### Gap between filled and empty levels, defect formation energy and maximum shift of a host atom of sulfur vacancies

The values in the following table are gap between filled and empty levels, defect formation energy and maximum shift of a host atom for 10 sulfur vacancies, all computed with PBEsol in the unnamed code.

<table>
<tr><th>crystal</th><th>crystal structure</th><th>defect</th><th>gap between filled and empty levels (eV)</th><th>defect formation energy (eV)</th><th>max. shift of a host atom (Å)</th></tr>
<tr><td>Mg2SeS</td><td>C2/m</td><td>S vacancy, −2.4% biaxial strain in the (11-20) plane, cell of 71 atoms</td><td>1.07</td><td>4.1</td><td>0.13</td></tr>
<tr><td>ZrHf2SeS5</td><td>–</td><td>S vacancy (site 1 of 3), sheet, cell of 35 atoms</td><td>0.00</td><td>3.2</td><td>0.40</td></tr>
<tr><td>Zn2CdTe2S</td><td>Cm</td><td>S vacancy, cell of 35 atoms</td><td>1.06</td><td>2.9</td><td>0.89</td></tr>
<tr><td>Mg2SnS3</td><td>Immm</td><td>S vacancy (site 1 of 2), cell of 29 atoms</td><td>0.49</td><td>2.9</td><td>0.38</td></tr>
<tr><td>AlGaAg2S4</td><td>I-4</td><td>S vacancy, cell of 31 atoms</td><td>1.32</td><td>2.5</td><td>1.08</td></tr>
<tr><td>AlIn3S6</td><td>R3</td><td>S vacancy (site 1 of 2), cell of 29 atoms</td><td>0.70</td><td>2.2</td><td>1.07</td></tr>
<tr><td>ZnS</td><td>P6_3mc</td><td>S vacancy (site 2 of 2), cell of 31 atoms</td><td>1.52</td><td>2.1</td><td>0.62</td></tr>
<tr><td>Cd2SnS3</td><td>P-3m1</td><td>S vacancy (next to 3 Cd and 3 Sn), cell of 23 atoms</td><td>0.00</td><td>2.1</td><td>0.21</td></tr>
<tr><td>Cu2HgGeS4</td><td>I-42m</td><td>S vacancy, +1.5% biaxial strain in the (001) plane, cell of 31 atoms</td><td>0.13</td><td>1.7</td><td>1.60</td></tr>
<tr><td>MgS</td><td>P6_3mc</td><td>S vacancy (site 2 of 4), cell of 47 atoms</td><td>1.98</td><td>1.4</td><td>0.31</td></tr>
</table>

Across these crystals, the maximum shift of a host atom does not follow the defect formation energy in any obvious way. Averaged over the 3 crystals that contain magnesium, the maximum shift of a host atom is 0.27 Å. For the rest it is 0.84 Å.

The defects are neutral, and their energies are for atoms exchanged with the pure elements.